# Calculated effective electron mass and band gap of crystals of space group R-3m

This table collects calculated effective electron mass and band gap for 7 crystals of space group R-3m, obtained with rev-vdW-DF2 as implemented in VASP.

```
crystal   electron mass (mₑ)  band gap (eV)
MgCN2                  0.947           3.67
BaSnCl4                0.736           3.62
ScInN2                 0.714           1.86
Hf3Si3N8               0.496           1.38
KAsO2                  0.373           0.59
InBi3Se6               0.121           0.33
PbBi2Se4               0.126           0.30
```

In general, a larger effective electron mass goes with a larger band gap in this table, though not in every case. One case against the tendency: PbBi2Se4, with a larger effective electron mass than InBi3Se6 (0.126 mₑ against 0.121 mₑ), has a band gap of 0.30 eV, which is smaller than the 0.33 eV of InBi3Se6. The band gap ranges from 0.30 eV for PbBi2Se4 to 3.67 eV for MgCN2.